**Band gaps for a set of crystals of space group C2**

Listed are 17 crystals of space group C2 together with their band gaps. The numbers come from calculations with MS2, run in VASP. Be aware that the structures were not relaxed with the same method. The relaxation was done earlier with PBEsol. The mean atomic mass is not a calculated result. It follows directly from the chemical formula.

```
crystal      band gap (eV)  mean atomic mass (u)
Si2CO6                 6.7                  18.2
TiC2O6                 3.7                  18.7
Si3CO8                 6.4                  18.7
TiSi3O8                4.9                  21.7
TiSi2O6                4.7                  22.2
TiSiO4                 4.3                  23.3
Si3GeO8                5.2                  23.7
ScGaSi2O7              4.6                  25.7
Si4GeSnO12             4.0                  27.5
Si3SnO8                3.9                  27.6
Ge2CO6                 4.1                  28.1
Si3Ge3N8               3.1                  29.6
SnSiO4                 3.4                  35.1
TiMoN2                 0.0                  43.0
Ga2In8As8PN            0.0                  85.1
SiGePb                 0.0                 102.6
In4AgAuSn4             0.0                 123.9
```

A mean band gap of 4.7 eV is found for the 12 crystals that contain oxygen, against 0.6 eV for the remaining ones. The mean atomic mass mostly runs against the band gap. Crystals whose band gap is larger generally show a lower mean atomic mass. The trend does not hold for ScGaSi2O7 compared with TiC2O6. Although ScGaSi2O7 has the larger band gap, 4.6 eV against 3.7 eV, its mean atomic mass of 25.7 u is higher than the 18.7 u of TiC2O6.